This table holds calculated band gaps for 9 crystals of space group Fm-3m. The calculations used GLLB-SC and were run in GPAW. Before these calculations, I relaxed the crystal structures with r2SCAN. Mean atomic masses are taken from the formulas and are not calculated results. Whether each of these crystals can actually be made is not something these calculations show, and some exist only on paper.

<table>
<tr><th>crystal</th><th>mean atomic mass (u)</th><th>band gap (eV)</th></tr>
<tr><td>Na3Bi</td><td>69.49</td><td>0.67</td></tr>
<tr><td>CsTlCl3</td><td>88.73</td><td>1.72</td></tr>
<tr><td>Cs2TeI6</td><td>128.31</td><td>2.40</td></tr>
<tr><td>Sr2GaSbO6</td><td>46.27</td><td>3.16</td></tr>
<tr><td>Rb2TiCl6</td><td>47.94</td><td>3.82</td></tr>
<tr><td>Na2TaNbO6</td><td>41.58</td><td>4.17</td></tr>
<tr><td>Cs2InAgF6</td><td>60.25</td><td>5.11</td></tr>
<tr><td>Rb2GeF6</td><td>39.73</td><td>11.01</td></tr>
<tr><td>Rb2KScF6</td><td>36.90</td><td>11.97</td></tr>
</table>

Crystals with a larger band gap mostly have a lower mean atomic mass. An exception to this is Cs2TeI6. Its band gap (2.40 eV) is larger than that of Na3Bi (0.67 eV), yet its mean atomic mass (128.31 u) is higher than the 69.49 u of Na3Bi. I found a further exception in Cs2InAgF6 and Sr2GaSbO6. The band gap of Cs2InAgF6 is larger (5.11 eV versus 3.16 eV for Sr2GaSbO6), but its mean atomic mass is higher than that of Sr2GaSbO6 (60.25 u versus 46.27 u).